The effective electron mass and elastic constant C13 shown here for 8 crystals of space group P-3m1 that contain oxygen were not measured but calculated, with r2SCAN as implemented in the unnamed code. The column for the mean atomic mass was determined by the formula of each compound, not by the calculations.

| crystal | mean atomic mass (u) | electron mass (mₑ) | C13 (GPa) |
|---|---|---|---|
| Y2O3 | 45 | 0.8 | 100.6 |
| GaInCu2O4 | 47 | 0.5 | 111.2 |
| AlInCu2O4 | 42 | 0.6 | 109.9 |
| AlGaCu2O4 | 36 | 0.6 | 100.5 |
| Lu2O3 | 80 | 0.4 | 111.9 |
| CsScMo2O8 | 41 | 1.2 | 12.9 |
| Mg2GeO4 | 26 | 0.4 | 62.0 |
| ScGaCu2O4 | 38 | 0.5 | 107.4 |

Crystals with a higher elastic constant C13 generally also had a higher mean atomic mass. This did not hold for AlGaCu2O4 and CsScMo2O8. The elastic constant C13 of AlGaCu2O4, 100.5 GPa, exceeded that of CsScMo2O8, 12.9 GPa, but the mean atomic mass of AlGaCu2O4 was lower, at 36 u against 41 u. The elastic constant C13 was highest for Lu2O3, at 111.9 GPa, and lowest for CsScMo2O8, at 12.9 GPa.